## Crystals of space group P6/mmm and their density, volume per atom and formation energy

The table lists 11 crystals of space group P6/mmm. For each, it gives the density, volume per atom and formation energy. All values were calculated with MACE-MPA-0 in MACE 0.3.16.

| crystal | density (g/cm³) | volume per atom (Å³) | formation energy (eV/atom) |
|---|---|---|---|
| NdIr3B2 | 14.83 | 13.857 | -0.64 |
| Y3ScB8 | 4.81 | 11.451 | -0.62 |
| ScCo3B2 | 6.64 | 10.140 | -0.55 |
| FeSi | 5.30 | 13.153 | -0.29 |
| ErZn5 | 8.24 | 16.595 | -0.27 |
| ZrFe6Ge6 | 7.95 | 13.849 | -0.26 |
| GaNi2 | 8.63 | 12.002 | -0.14 |
| FeGe | 7.52 | 14.193 | -0.13 |
| FeSn | 8.11 | 17.860 | -0.01 |
| Ge2Sn | 6.59 | 22.158 | 0.24 |
| FePb | 10.76 | 20.305 | 0.39 |

The formation energy tends to follow the volume per atom. Crystals whose volume per atom is larger mostly have a formation energy that is higher. An exception is NdIr3B2 compared with GaNi2. Its volume per atom is larger: 13.857 Å³ versus 12.002 Å³. Its formation energy is lower: -0.64 eV/atom versus -0.14 eV/atom.